Table of calculated density and Fermi velocity: crystals that contain lead

Below are 15 crystals that contain lead, each with its density and Fermi velocity as calculated with PBE in GPAW.

```
crystal    structure  density (g/cm³)  mean Fermi velocity (×10⁵ m/s)
NaLi2Pb      Heusler             4.66                            6.38
SrPbP          P-6m2             6.03                            6.61
Sc2ZnPb       P4/mmm             6.99                            3.16
GePb2C          P3m1             8.06                            3.84
GePb2       fluorite             8.64                            7.42
GaPb            R-3m             8.68                           12.07
GaPb           I-4m2             8.70                           10.15
CuPbO2        P4/mmm             8.89                            4.44
MgPb3     Cu3Au type             9.14                            7.45
ZnPb3          Fm-3m            10.00                           10.31
FeCoAgPb       F-43m            10.71                            3.00
PbBi       CsCl type            10.85                           11.09
Ni2RuPb      Heusler            12.13                            1.55
GaIr2Pb        P-6m2            14.29                            4.09
Pt3Pb     Cu3Au type            18.74                            2.66
```

The Fermi velocity ranges from 1.55 ×10⁵ m/s for Ni2RuPb to 12.07 ×10⁵ m/s for GaPb (R-3m). In this table, the density and the Fermi velocity show no clear relation. Averaged over the 3 crystals that contain gallium, the Fermi velocity is 8.77 ×10⁵ m/s, compared with 5.66 ×10⁵ m/s for the rest.